## Calculated outward shift of the neighbours, maximum shift of a host atom and defect formation energy of zinc vacancies

The table below lists the outward shift of the neighbours, maximum shift of a host atom and defect formation energy of 9 zinc vacancies, as calculated with PBEsol in the unnamed code.

```
crystal      crystal structure                                                            defect  mean outward shift of neighbours (Å)  max. shift of a host atom (Å)  defect formation energy (eV)
Zn5Te3S2                   R3m                        Zn vacancy (site 2 of 5), cell of 29 atoms                                 -0.26                           0.27                          1.68
MgZn4Cd3O8                  Cm                        Zn vacancy (site 1 of 3), cell of 31 atoms                                  0.22                           0.28                          5.65
MgZn7O8                   Amm2                        Zn vacancy (site 2 of 4), cell of 31 atoms                                  0.17                           0.18                          5.54
LiZn3CdPt3               P-4m2  Zn vacancy (next to 2 Cd, 2 Li, 6 Pt and 2 Zn), cell of 31 atoms                                 -0.04                           0.24                          1.78
ScZnInO4                   R3m                                      Zn vacancy, cell of 48 atoms                                  0.33                           0.43                          5.86
MgZnO2                    P3m1                        Zn vacancy (site 3 of 3), cell of 47 atoms                                  0.10                           0.12                          4.83
ZnHg2Te3                    C2                                      Zn vacancy, cell of 23 atoms                                 -0.09                           0.53                          1.47
Zn5Cd2Se2S5                R3m                        Zn vacancy (site 1 of 5), cell of 41 atoms                                 -0.02                           0.27                          3.94
MgZn2O3                 P6_3mc                        Zn vacancy (site 1 of 2), cell of 47 atoms                                  0.19                           0.29                          5.70
```

Within this set of crystals, the outward shift of the neighbours does not appear to depend on the maximum shift of a host atom in any systematic way. The Zn vacancy in ZnHg2Te3 stands at the upper end of the range, with a maximum shift of a host atom of 0.53 Å, and the Zn vacancy in MgZnO2 at the lower end, with 0.12 Å. Of the crystals in the table, 4 contain magnesium. Their mean maximum shift of a host atom is 0.22 Å, while that of the remaining crystals is 0.35 Å. The energies quoted refer to neutral defects and to exchange of atoms with the pure elements.